The table lists the density and volume per atom of 7 crystals of space group P4_2/nmc, calculated with PBE in VASP 6.6.1. The mean atomic mass column follows directly from each formula and was not calculated.

```
crystal  density (g/cm³)  mean atomic mass (u)  volume per atom (Å³)
Ho2O                7.92                115.29                  24.2
Tb2N                7.12                110.62                  25.8
TaH4                6.80                 37.00                   9.0
Ge2N                5.48                 53.09                  16.1
SiSb2               5.37                 90.54                  28.0
P2S                 3.06                 31.34                  17.0
Mg2As               2.94                 41.18                  23.3
```

Values of density range from 2.94 g/cm³ for Mg2As to 7.92 g/cm³ for Ho2O. Where the mean atomic mass is higher, the density is mostly higher too. For SiSb2 and TaH4 the order is different: SiSb2 has the higher mean atomic mass (90.54 u versus 37.00 u), while its density (5.37 g/cm³) is lower than that of TaH4 (6.80 g/cm³). The larger volume per atom of SiSb2 (28.0 Å³, against 9.0 Å³ for TaH4) fully accounts for its lower density, even though its atoms are heavier. Density is simply mean atomic mass over volume per atom.